### Computed Debye temperature and net spin moment per atom of crystals of space group P3m1

The table lists Debye temperature and net spin moment per atom for 9 crystals of space group P3m1, all calculated with PBEsol in the unnamed plane-wave code.

| crystal | elastic Debye temperature (K) | net moment per atom (μB) |
|---|---|---|
| FeCoNi | 408 | 1.56 |
| FeCoRuGe | 425 | 1.18 |
| CoNiCu | 475 | 0.71 |
| V2CoNi2Si4 | 496 | 0.16 |
| Hf2CrCN2 | 574 | 0.33 |
| Sr3ZrTiRuO9 | 585 | 0.13 |
| Zr2TiMoN4 | 660 | 0.03 |
| ZrTiMo2N4 | 763 | 0.05 |
| TiVCN | 821 | 0.14 |

At the top of the range sits FeCoNi, with a net spin moment per atom of 1.56 μB. Zr2TiMoN4 is at the bottom with 0.03 μB. Sorting by net spin moment per atom roughly reverses the order by Debye temperature, with a larger net spin moment per atom usually meaning a lower Debye temperature. An exception is TiVCN against Zr2TiMoN4. Its net spin moment per atom is larger (0.14 μB against 0.03 μB), yet its Debye temperature is higher (821 K against 660 K).